### Table: minimum direct gaps of crystals of three elements

We calculated minimum direct gaps for 9 crystals of three elements. The method was HSEsol and the program was VASP. The results are collected in the table below. The crystal structures were relaxed beforehand with r2SCAN, a different method from the one used for these values. The mean atomic mass is not a calculated result. It follows directly from the formula of each crystal.

| crystal | structure | minimum direct gap (eV) | mean atomic mass (u) |
|---|---|---|---|
| AlInAs2 | P3m1 | 1.261 | 73 |
| FeSb2S4 | Pnma | 1.927 | 61 |
| Al2SiO5 | P-1 | 7.746 | 20 |
| TlCu7O4 | P2/m | 1.629 | 59 |
| Cu2AgBr3 | Cmcm | 2.267 | 79 |
| Ag3PTe4 | I-42m | 0.492 | 108 |
| BiSbSe3 | R3m | 0.575 | 114 |
| TiZnO3 | R-3 | 4.644 | 32 |
| Pb3Te2Se | I4/mmm | 0.789 | 159 |

- The largest minimum direct gap in this set belongs to Al2SiO5, and the smallest minimum direct gap belongs to Ag3PTe4. Their values are 7.746 eV and 0.492 eV.
- Sorting the rows by mean atomic mass reveals a pattern. Crystals whose mean atomic mass is higher tend to have a minimum direct gap that is smaller, though not in every case.
- Cu2AgBr3 and TlCu7O4 go against this tendency. Cu2AgBr3 has the higher mean atomic mass of the two (79 u and 59 u), but its minimum direct gap of 2.267 eV is larger than that of TlCu7O4, which is 1.629 eV.
- It helps to look at a subset. Among the crystals, 3 contain oxygen. Their mean minimum direct gap is 4.673 eV, against 1.218 eV for the remaining ones.